In the table, 10 crystals of space group Cm are given with their band gaps, which were obtained from PBE calculations in GPAW 26.7.0. Prior to these calculations, the structures were relaxed with PBEsol. The mean atomic mass is not a calculated result but follows from the formula.

\begin{tabular}{lrr}
\hline
crystal & band gap (eV) & mean atomic mass (u) \\
\hline
Si11Ge & 0.394 & 31.8 \\
Si3SnC2 & 0.000 & 37.8 \\
Y2HfSiO7 & 4.810 & 45.1 \\
Ga7AsP6 & 1.532 & 53.5 \\
Ta3Si4Ge2C5 & 0.000 & 61.5 \\
Si2Ge2SnPb & 0.000 & 87.9 \\
Al3Ga3InSb7 & 0.529 & 89.8 \\
Ge3SnTe2Se2 & 0.173 & 93.7 \\
Be3Cd4Te6Se & 1.316 & 94.4 \\
CdNiTe2 & 0.000 & 106.6 \\
\hline
\end{tabular}

In this table, mean atomic mass and band gap do not appear to be related in any clear way.